Crystals that contain tellurium, calculated Debye temperature, elastic constant C11 and Young's modulus

For 8 crystals that contain tellurium, the Debye temperature, elastic constant C11 and Young's modulus were calculated with PET-MAD-S 1.6, using UPET. The values are given in the table below.

\begin{tabular}{lrrr}
\hline
crystal & elastic Debye temperature (K) & C11 (GPa) & Young's modulus (GPa) \\
\hline
B2TeS2 (I4\_1md) & 502 & 172 & 149.82 \\
Zn4TeSe2S (P3m1) & 275 & 98 & 74.36 \\
Mg2TeS (P3m1) & 254 & 68 & 44.01 \\
KScTe2 (R-3m) & 241 & 58 & 54.04 \\
GeSnTeSe (P4/mmm) & 238 & 86 & 70.89 \\
Zn5Cd2Te7 (R3m) & 201 & 72 & 52.32 \\
Pt4Te3SeS4 (R3m) & 187 & 82 & 54.07 \\
HgPbTe2 (P4/mmm) & 153 & 68 & 47.92 \\
\hline
\end{tabular}

A higher elastic constant C11 tends to go with a higher Young's modulus in this table. Mg2TeS and KScTe2 run against this tendency. Although Mg2TeS has the higher elastic constant C11 (68 GPa, compared with 58 GPa for KScTe2), its Young's modulus of 44.01 GPa is lower than the 54.04 GPa of KScTe2.